The following table holds 14 point defects in crystals that contain silicon. For each of them the gap between filled and empty levels and maximum atomic spin moment were calculated with PBEsol, and the program used was CP2K. The crystal structures used here had been relaxed beforehand with PBE.

```
crystal    crystal structure                                      defect  gap between filled and empty levels (eV)  max. spin moment of an atom (μB)
HfSiO4                 F-43m                   B-doped, cell of 24 atoms                                      0.00                               0.2
Ru4Si3Ge                  R3                  Co-doped, cell of 32 atoms                                      0.00                               0.8
Si3Ge3N8                  C2                  Al-doped, cell of 28 atoms                                      0.00                               0.1
Mg2TiSiO6                 Cm  Mg vacancy (6-fold site), cell of 29 atoms                                      0.00                               0.0
Si3Ge4Sn                Pmm2  Si vacancy (site 2 of 2), cell of 31 atoms                                      0.00                               0.0
TiSi2O6                 C222                  In-doped, cell of 36 atoms                                      0.00                               0.1
MgSiN2                Pna2_1                Mg vacancy, cell of 31 atoms                                      0.00                               0.5
TaInSi2O8              I-4m2                  Pb-doped, cell of 48 atoms                                      0.12                               0.6
Si3N4                   P31c                  Fe-doped, cell of 28 atoms                                      0.15                               3.3
SnSiO4                C222_1            H interstitial, cell of 25 atoms                                      0.44                               0.8
TiSiO4                   I-4                Ti vacancy, cell of 23 atoms                                      0.46                               0.9
Si2N2O                Cmc2_1                 N vacancy, cell of 39 atoms                                      0.70                               0.4
Si5GeN8                  I-4                   C-doped, cell of 28 atoms                                      0.90                               0.7
Cr2SiO4                 Fddd                  Ge-doped, cell of 28 atoms                                      1.55                               3.6
```

In most of the table, the maximum atomic spin moment grows with the gap between filled and empty levels, so that a larger gap between filled and empty levels tends to come with a larger maximum atomic spin moment. One exception: the N vacancy in Si2N2O has a larger gap between filled and empty levels than Co-doped Ru4Si3Ge (0.70 eV against 0.00 eV), while its maximum atomic spin moment is smaller (0.4 μB against 0.8 μB).